### Calculated density of states near the Fermi level and mean nearest-neighbour distance of films with (110) faces that contain silicon

The table covers 8 films with (110) faces that contain silicon. Its columns give the density of states near the Fermi level and mean nearest-neighbour distance, as calculated with PBEsol in GPAW.

```
crystal          crystal structure                     film  DOS within 0.2 eV of the Fermi level (states/eV per atom)  mean nearest-neighbour distance (Å)
Co5Mo4Si6(110)                   –   9 Å, Mo at the surface                                                      0.944                                 2.30
CoPtSiGe(110)                 P4mm                    9.3 Å                                                      0.670                                 2.36
HfCo2Si(110)                P4/mmm                    7.9 Å                                                      0.646                                 2.42
NbFeCoSi(110)                F-43m                    6.2 Å                                                      0.823                                 2.43
WSi2(110)                        –   11 Å, W at the surface                                                      0.474                                 2.54
W3Mo2Si10(110)                   –  11 Å, Mo at the surface                                                      0.434                                 2.54
ZrTaSi4(110)                  F222                    8.5 Å                                                      0.504                                 2.55
TiNbSi2Ge2(110)               F222                    4.2 Å                                                      0.476                                 2.55
```

- Co5Mo4Si6(110) has the highest density of states near the Fermi level in the table (0.944 states/eV per atom). The lowest belongs to W3Mo2Si10(110) (0.434 states/eV per atom).
- The mean nearest-neighbour distance and the density of states near the Fermi level tend to move in opposite directions. A larger mean nearest-neighbour distance usually goes with a lower density of states near the Fermi level.
- ZrTaSi4(110) and WSi2(110) are an exception. ZrTaSi4(110) has the larger mean nearest-neighbour distance (2.55 Å against 2.54 Å). Yet its density of states near the Fermi level is higher, at 0.504 states/eV per atom against 0.474 states/eV per atom.
- The mean nearest-neighbour distance of TiNbSi2Ge2(110), 2.55 Å, is larger than the 2.54 Å of W3Mo2Si10(110). Even so, the density of states near the Fermi level of TiNbSi2Ge2(110) is higher, at 0.476 states/eV per atom compared with 0.434 states/eV per atom for W3Mo2Si10(110). This is also an exception.
- The 4 crystals that contain cobalt have a mean density of states near the Fermi level of 0.771 states/eV per atom. The others have a mean of 0.472 states/eV per atom.